Table of Fermi velocity, maximum atomic spin moment, density and mean nearest-neighbour distance for crystals that contain tin

This update covers 15 crystals that contain tin, with the Fermi velocity, maximum atomic spin moment, density and mean nearest-neighbour distance of each calculated with PBE in VASP 6.6.1.

| crystal | mean Fermi velocity (×10⁵ m/s) | max. spin moment of an atom (μB) | density (g/cm³) | mean nearest-neighbour distance (Å) |
|---|---|---|---|---|
| MnNi2Sn (Heusler) | 4.547 | 3.6 | 8.690 | 2.62 |
| TiSn (P-3m1) | 2.553 | 0.8 | 5.671 | 2.77 |
| Ni2ReSn (Heusler) | 2.444 | 1.1 | 12.354 | 2.64 |
| TiSiSnC (P3m1) | 1.878 | 0.2 | 4.772 | 2.11 |
| MnNiGeSn (F-43m) | 3.520 | 3.7 | 7.484 | 2.80 |
| Ce3Sn (Cu3Au type) | 1.474 | 0.8 | 8.093 | 3.39 |
| FeSn2 (P4/mmm) | 2.914 | 1.8 | 7.852 | 2.75 |
| Mn2FeSn (Heusler) | 3.882 | 2.9 | 8.137 | 2.66 |
| Fe3Sn (Fm-3m) | 3.267 | 2.6 | 8.727 | 2.61 |
| CoNiSn2 (Pmm2) | 2.983 | 0.5 | 8.791 | 2.55 |
| Mn2CoSn (F-43m) | 2.091 | 3.1 | 8.293 | 2.65 |
| Co2AgSn (Heusler) | 2.754 | 0.9 | 9.740 | 2.67 |
| NiSnPF (P4/mmm) | 2.319 | 0.7 | 5.432 | 2.24 |
| MnPtSn (half-Heusler) | 5.168 | 3.7 | 10.230 | 2.69 |
| CoAu2Sn (P-6m2) | 2.831 | 1.9 | 11.655 | 2.69 |

MnPtSn comes out on top for Fermi velocity with 5.168 ×10⁵ m/s, while Ce3Sn sits at the bottom with 1.474 ×10⁵ m/s. Where the Fermi velocity is higher, the maximum atomic spin moment is usually larger too. A case that breaks the pattern is CoNiSn2 next to Mn2CoSn. Its Fermi velocity is higher, 2.983 ×10⁵ m/s compared with 2.091 ×10⁵ m/s, and still its maximum atomic spin moment is smaller, 0.5 μB compared with 3.1 μB. The 5 crystals that contain manganese have a mean Fermi velocity of 3.842 ×10⁵ m/s, compared with 2.542 ×10⁵ m/s for the rest. Keep in mind that PBE typically overestimates volumes slightly, and the densities are slightly too low as a result.